The values in the table were not taken from experiment but calculated with SevenNet-l3i5 in SevenNet: they gave the volume per atom and maximum zone-centre phonon frequency without LO shift of 10 crystals of space group P-62m that contain phosphorus.

| crystal | volume per atom (Å³) | max. phonon at Γ, no LO shift (cm⁻¹) |
|---|---|---|
| FeCuP | 11.886 | 448.2 |
| Ru2P | 13.471 | 452.4 |
| ZrCuP | 15.164 | 277.0 |
| ZrCoP | 14.275 | 323.2 |
| Co2NiRhP2 | 11.601 | 461.8 |
| Hf3P2S3 | 19.331 | 388.4 |
| MnCoP | 11.271 | 392.9 |
| ZrZnP | 16.520 | 285.9 |
| ZrFeP | 14.217 | 380.3 |
| Ti4P2C | 13.693 | 574.1 |

At one end of the range stood Hf3P2S3, with a volume per atom of 19.331 Å³, the largest volume per atom in the table. At the other end stood MnCoP, with 11.271 Å³. On the whole, the volume per atom was smaller where the maximum zone-centre phonon frequency without LO shift was higher. For Ti4P2C compared with MnCoP, the tendency was reversed. The maximum zone-centre phonon frequency without LO shift was 574.1 cm⁻¹ against 392.9 cm⁻¹, while the volume per atom was 13.693 Å³ against 11.271 Å³, so Ti4P2C had the higher maximum zone-centre phonon frequency without LO shift and still the larger volume per atom. Nearly equal maximum zone-centre phonon frequencies without LO shift did not mean similar volumes per atom: Hf3P2S3 and MnCoP, at 388.4 cm⁻¹ and 392.9 cm⁻¹, had volumes per atom of 19.331 Å³ and 11.271 Å³.